# Calculated volume per atom and band gap for crystals that contain scandium

This table collects calculated volume per atom and band gap for 9 crystals that contain scandium, obtained with PBE in VASP 6.6.1.

```json
[
  {"crystal": "CsKNaScF6", "structure": "Pmmm", "volume per atom (Å³)": 17.24, "band gap (eV)": 4.729},
  {"crystal": "La3ScO6", "structure": "Amm2", "volume per atom (Å³)": 15.91, "band gap (eV)": 3.715},
  {"crystal": "LiScIr4O8", "structure": "F-43m", "volume per atom (Å³)": 12.16, "band gap (eV)": 1.284},
  {"crystal": "MgSc2Si2", "structure": "P4mm", "volume per atom (Å³)": 26.07, "band gap (eV)": 0.000},
  {"crystal": "ScTiN2", "structure": "P4/nmm", "volume per atom (Å³)": 10.51, "band gap (eV)": 0.000},
  {"crystal": "MgSc2V2Cd", "structure": "Cmmm", "volume per atom (Å³)": 19.48, "band gap (eV)": 0.000},
  {"crystal": "ScZnTlC2", "structure": "P-4m2", "volume per atom (Å³)": 17.38, "band gap (eV)": 0.000},
  {"crystal": "MgSc2C2", "structure": "P-3m1", "volume per atom (Å³)": 13.52, "band gap (eV)": 0.000},
  {"crystal": "ScZn5", "structure": "P6/mmm", "volume per atom (Å³)": 16.25, "band gap (eV)": 0.000}
]
```

MgSc2Si2 has the largest volume per atom in the table, 26.07 Å³, and ScTiN2 has the smallest, 10.51 Å³. In this table, the volume per atom and the band gap show no clear relation. With a volume per atom of 17.24 Å³, CsKNaScF6 is very close to ScZnTlC2 (17.38 Å³), but its band gap of 4.729 eV differs clearly from the 0.000 eV of ScZnTlC2. Grouping the crystals shows that the 3 which contain magnesium reach a mean volume per atom of 19.69 Å³, against 14.91 Å³ for the others.